# Crystals that contain phosphorus: shear modulus and transverse speed of sound

The following table gathers the shear modulus and transverse speed of sound of 10 crystals that contain phosphorus. All values come from calculations with PET-OMat-S, carried out in UPET.

| crystal | structure | shear modulus (GPa) | transverse speed of sound (km/s) |
|---|---|---|---|
| GaBPN | Pmn2_1 | 116.95 | 5.169 |
| TiVP2 | Imm2 | 82.18 | 4.210 |
| Al4As2PN | Cm | 49.06 | 3.842 |
| Zn2Ge2AsP3 | C2 | 46.23 | 3.260 |
| Ta4AsP3 | C2 | 109.79 | 3.112 |
| Al2In3P5 | R3m | 35.74 | 3.060 |
| AlGa4InAs3P3 | P1 | 38.55 | 2.955 |
| AlInAsP | P3m1 | 32.66 | 2.813 |
| Ga4SbAs2P | R3m | 35.31 | 2.680 |
| GaIn2AsP2 | Cm | 32.10 | 2.607 |

The shear modulus ranges from 32.10 GPa for GaIn2AsP2 up to 116.95 GPa for GaBPN. The table suggests that the shear modulus generally follows the transverse speed of sound: crystals whose transverse speed of sound is higher mostly have a shear modulus that is higher too. The tendency does not hold for Al4As2PN and Ta4AsP3. With a higher transverse speed of sound (3.842 km/s against 3.112 km/s), Al4As2PN still has a lower shear modulus (49.06 GPa against 109.79 GPa). Although the transverse speed of sound of Ta4AsP3, 3.112 km/s, is close to that of Al2In3P5, 3.060 km/s, the shear modulus of the two is clearly different: 109.79 GPa against 35.74 GPa. Averaging over the 4 crystals that contain indium, we obtain a shear modulus of 34.76 GPa, whereas the rest of the table gives 73.25 GPa.